Minimum direct gaps in crystals that contain indium

Using GPAW and the HSE06@PBE method, we computed the minimum direct gaps for 16 crystals that contain indium, and the table gathers them in one place. The crystal structures used here had been relaxed beforehand with a different method, PBE. The mean atomic mass in the table is not a result of the calculations. It follows directly from the chemical formula.

| crystal | structure | mean atomic mass (u) | minimum direct gap (eV) |
|---|---|---|---|
| AlIn2As3 | I-4m2 | 80.2 | 0.8 |
| Ga4InAs4P | Cm | 72.4 | 0.8 |
| Cs2InAuI6 | Pmn2_1 | 133.9 | 1.0 |
| Al2InSb3 | P3m1 | 89.0 | 1.1 |
| Al2InSbAs2 | Cm | 73.4 | 1.2 |
| Al2In3BP6 | Cm | 49.6 | 1.3 |
| ZnIn2Te4 | I-4 | 115.1 | 1.4 |
| In2CdSe4 | I-42m | 94.0 | 1.5 |
| AlInAsP | Pmm2 | 61.9 | 1.6 |
| In2CdS4 | spinel | 67.2 | 2.0 |
| Al2Ga3InP6 | Cm | 47.0 | 2.2 |
| In2O3 | R-3 | 55.5 | 2.5 |
| In2Ag4BrCl5 | P3m1 | 76.5 | 2.9 |
| Y2AlGa2InN6 | P1 | 45.3 | 3.3 |
| InHF2 | P4/mmm | 38.5 | 3.7 |
| InF3 | R-3c | 43.0 | 6.1 |

If we separate the 4 crystals that contain arsenic from the rest, the mean minimum direct gap comes to 1.1 eV for that group and 2.4 eV for the others. Crystals with a larger minimum direct gap tend to have a lower mean atomic mass. The tendency does not hold everywhere. Compared with Al2In3BP6, In2Ag4BrCl5 has a larger minimum direct gap (2.9 eV against 1.3 eV) but a higher mean atomic mass (76.5 u against 49.6 u). A further exception appears with ZnIn2Te4 and Ga4InAs4P. The minimum direct gap of ZnIn2Te4 is larger, at 1.4 eV compared with 0.8 eV for Ga4InAs4P, but its mean atomic mass, 115.1 u, is higher than that of Ga4InAs4P, which is 72.4 u.